**Values of electron affinity, ionisation energy and minimum direct gap for films that contain sodium**

With HSE06 in VASP, the electron affinity, ionisation energy and minimum direct gap were calculated for 9 films that contain sodium, and the table collects the results. The crystal structures had been relaxed beforehand with PBEsol.

```
crystal	crystal structure	film	electron affinity (eV)	ionisation energy (eV)	minimum direct gap (eV)
NaLi5P2(11-20)	P3m1	6.5 Å	2.236	3.785	1.549
Na2Mg2SbAs(110)	Pmma	9.0 Å	2.901	4.432	1.531
Na3Li2Zn5Sb5(100)	–	11 Å, Li at the surface	3.718	4.490	0.772
NaS(11-20)	P6_3/mmc	11.1 Å	2.364	4.739	2.419
NaBiS2(11-20)	R-3m	4.0 Å	2.289	5.379	3.366
Na2AgCl3(001)	–	8 Å, Na at the surface	2.152	5.667	5.166
NaInSe2(11-20)	R-3m	7.9 Å	3.283	6.051	2.768
NaAlO2(11-20)	R-3m	8.6 Å	1.607	6.126	4.540
NaAsF6(001)	Fm-3m	8.1 Å	3.988	11.707	7.719
```

Of the crystals listed, NaAsF6(001) has the largest minimum direct gap, at 7.719 eV, and Na3Li2Zn5Sb5(100) the smallest minimum direct gap, at 0.772 eV. On the whole, the ionisation energy rises with the minimum direct gap, though not in every case. The tendency does not hold for NaLi5P2(11-20) and Na3Li2Zn5Sb5(100): the minimum direct gap of NaLi5P2(11-20) is larger (1.549 eV against 0.772 eV), but its ionisation energy, 3.785 eV, is lower than that of Na3Li2Zn5Sb5(100), 4.490 eV.